### Volume per atom and formation energy in a set of crystals that contain gold

We list 7 crystals that contain gold in the table below. Each row shows the volume per atom and formation energy of one crystal. These values were computed with MS2 in GPAW.

```
crystal,structure,volume per atom (Å³),formation energy (eV/atom)
AgAu,WC type,16.96,-0.035
TiGaAu,half-Heusler,18.28,-0.452
HfGaAu,half-Heusler,19.80,-0.536
ScAuSi,half-Heusler,19.40,-0.607
ZrGaAu,half-Heusler,20.21,-0.635
ScAuGe,half-Heusler,20.01,-0.755
ScAuSn,half-Heusler,22.20,-0.866
```

The volume per atom ranges from 16.96 Å³ for AgAu to 22.20 Å³ for ScAuSn. Crystals with a larger volume per atom mostly have a lower formation energy. Compare HfGaAu with ScAuSi. The volume per atom is larger for HfGaAu (19.80 Å³ against 19.40 Å³). The formation energy is higher for HfGaAu (-0.536 eV/atom against -0.607 eV/atom). This runs against the tendency. The mean volume per atom is 20.54 Å³ for the 3 crystals that contain scandium. It is 18.81 Å³ for all other crystals.